### Crystals of the WC type and their calculated volume per atom and lattice parameter c

The table lists the volume per atom and lattice parameter c of 10 crystals of the WC type, as calculated with rev-vdW-DF2 in VASP.

| crystal | volume per atom (Å³) | c (Å) |
|---|---|---|
| SiC | 9.1 | 2.57 |
| MoN | 10.1 | 2.84 |
| TaN | 10.8 | 2.89 |
| SnC | 14.7 | 3.05 |
| TaP | 15.8 | 3.34 |
| TaAs | 17.4 | 3.48 |
| BeAl | 12.8 | 3.97 |
| CoRh | 12.5 | 4.16 |
| NiMo | 13.3 | 4.27 |
| InCd | 24.9 | 5.48 |

The largest lattice parameter c in the table is found for InCd (5.48 Å), the smallest for SiC (2.57 Å). Where the volume per atom is larger, the lattice parameter c is, as a rule, larger too. This tendency is not followed by SnC and CoRh. Although SnC has the larger volume per atom (14.7 Å³ against 12.5 Å³), its lattice parameter c is smaller (3.05 Å against 4.16 Å).